Below you will find 12 films with (110) faces with their surface energy and mean nearest-neighbour distance, all of them computed with SevenNet-0 in SevenNet.

\begin{tabular}{lrrrr}
\hline
crystal & crystal structure & film & surface energy (J/m²) & mean nearest-neighbour distance (Å) \\
\hline
WB(110) & I4\_1/amd & 6.6 Å & 2.219 & 2.0619 \\
NiPt3S4(110) & Pmmm & 9.0 Å & 0.454 & 2.2365 \\
LiGaS2(110) & I-42d & 8.0 Å & 0.454 & 2.2840 \\
Co(110) & fcc & 11.0 Å & 2.240 & 2.4492 \\
TiAlCoCu(110) & P4mm & 7.9 Å & 1.429 & 2.4713 \\
PdSe2(110) & Pa-3 & 8.8 Å & 0.147 & 2.4769 \\
Cu(110) & fcc & 6.3 Å & 1.581 & 2.4966 \\
Li2GaAu(110) & F-43m & 6.5 Å & 0.577 & 2.6283 \\
Ir(110) & fcc & 8.2 Å & 2.976 & 2.6680 \\
Al(110) & fcc & 5.7 Å & 0.727 & 2.7419 \\
YIr(110) & CsCl type & 19.1 Å & 1.090 & 2.9359 \\
KCl(110) & rock salt & 15.8 Å & 0.279 & 3.1333 \\
\hline
\end{tabular}

The mean nearest-neighbour distance ranges from 2.0619 Å for WB(110) to 3.1333 Å for KCl(110). The surface energy does not follow the mean nearest-neighbour distance in any obvious pattern here. TiAlCoCu(110) and PdSe2(110) have nearly the same mean nearest-neighbour distance (2.4713 Å and 2.4769 Å), but clearly different surface energies: 1.429 J/m² against 0.147 J/m².